## Crystals of space group Pm-3m: Poisson's ratio, transverse speed of sound and longitudinal speed of sound

Here are Poisson's ratio, transverse speed of sound and longitudinal speed of sound for 10 crystals of space group Pm-3m. The calculations used PET-OMAD-S and were carried out in UPET. Unlike the other columns, the mean atomic mass needs no calculation. It is fixed by the formula.

```
crystal   Poisson's ratio  transverse speed of sound (km/s)  mean atomic mass (u)  longitudinal speed of sound (km/s)
Li8Te3S             0.222                               2.5                 39.20                               4.107
Pb4TeSe3            0.301                               1.6                149.16                               2.995
La4PTe3             0.379                               1.5                121.18                               3.363
Cd3PbS4             0.299                               2.2                 84.08                               4.062
Ba4SeS3             0.273                               2.3                 90.56                               4.040
BaB6                0.125                               5.8                 28.88                               8.866
Ca3PbSe4            0.264                               2.4                 80.41                               4.220
K4HI3               0.279                               1.6                 67.26                               2.821
Ca4TeSe3            0.232                               2.7                 65.60                               4.592
SnPb3Se4            0.303                               1.7                132.02                               3.138
```

The Poisson's ratio ranges from 0.125 for BaB6 to 0.379 for La4PTe3. Where the transverse speed of sound is higher, the Poisson's ratio is usually lower. SnPb3Se4 and K4HI3 run against this tendency. The transverse speed of sound of SnPb3Se4 is higher, at 1.7 km/s against 1.6 km/s. Yet its Poisson's ratio is higher, at 0.303 against 0.279.